# Results for crystals of space group P3m1: mean nearest-neighbour distance and elastic constant C11

The table lists the mean nearest-neighbour distance and elastic constant C11 of 16 crystals of space group P3m1, calculated with PET-OMat-S in UPET 0.3.1. Whether each of these crystals can actually be made is not established by such calculations, and some exist only on paper.

| crystal | mean nearest-neighbour distance (Å) | C11 (GPa) |
|---|---|---|
| ScAl4BN6 | 1.8356 | 164 |
| Al6AsN5 | 1.9502 | 271 |
| NbVCN | 2.1475 | 496 |
| HfNb3Mo2C3 | 2.1751 | 381 |
| Ti2AlW2C3 | 2.2184 | 397 |
| Co6Pt2SiGe3 | 2.3910 | 256 |
| Al4Ni3Cu2Pt | 2.4115 | 201 |
| CoNi2Cu | 2.4677 | 310 |
| TiTa2Co8W | 2.4722 | 374 |
| Si2Sn | 2.4868 | 117 |
| CoCu2Ag | 2.5637 | 208 |
| Al4CoCu3 | 2.5679 | 170 |
| In2Co2Au | 2.5860 | 145 |
| CuAuI2 | 2.6570 | 45 |
| MgZnGa2Ge2 | 2.7265 | 65 |
| HgPbTeS | 2.8061 | 46 |

A larger mean nearest-neighbour distance mostly goes with a lower elastic constant C11. The tendency does not hold for TiTa2Co8W compared with ScAl4BN6. With mean nearest-neighbour distance values of 2.4722 Å and 1.8356 Å, their elastic constants C11 are 374 GPa and 164 GPa, so the elastic constant C11 of TiTa2Co8W is higher. TiTa2Co8W and Si2Sn have nearly the same mean nearest-neighbour distance (2.4722 Å and 2.4868 Å) but clearly different values of the elastic constant C11 (374 GPa and 117 GPa). Values of the mean nearest-neighbour distance range from 1.8356 Å for ScAl4BN6 to 2.8061 Å for HgPbTeS.